## Computed substitution energy and change in volume per atom of germanium-doped crystals that contain nitrogen

The table lists the substitution energy and change in volume per atom of 10 germanium-doped crystals that contain nitrogen, calculated with PBEsol in Quantum ESPRESSO.

| crystal | crystal structure | defect | substitution energy (eV) | change in volume (%) |
|---|---|---|---|---|
| Sc3InN4 | I4/mmm | Ge-doped, cell of 32 atoms | 0.502 | -1.29 |
| B2PN | P3m1 | Ge-doped, cell of 36 atoms | 2.216 | 0.43 |
| GaAlN2 | P3m1 | Ge-doped, cell of 32 atoms | 2.475 | 1.16 |
| GaAl3N4 | P3m1 | Ge-doped, cell of 32 atoms | 2.626 | 1.08 |
| NaPN2 | I-42d | Ge-doped, cell of 32 atoms | 3.501 | 3.07 |
| Al5GaN6 | P3m1 | Ge-doped, cell of 48 atoms | 4.540 | 1.14 |
| YSc2N3 | P-3m1 | Ge-doped, cell of 24 atoms | 6.343 | 5.43 |
| Si3N4 | I-43d | Ge-doped, cell of 28 atoms | 6.907 | 6.38 |
| Sc3AlN4 | Cmmm | Ge-doped, cell of 32 atoms | 7.445 | 4.92 |
| AlN | rock salt | Ge-doped, cell of 54 atoms | 11.002 | 4.42 |

The change in volume per atom tended to rise with the substitution energy. The tendency did not hold for Ge-doped AlN compared with Ge-doped YSc2N3: with a higher substitution energy (11.002 eV against 6.343 eV), Ge-doped AlN had a smaller change in volume per atom, 4.42 % against 5.43 %. Of the crystals listed, Ge-doped AlN had the highest substitution energy (11.002 eV) and Ge-doped Sc3InN4 the lowest (0.502 eV).

The defects considered carried no charge, and their energies were given relative to the pure elements with which atoms were exchanged.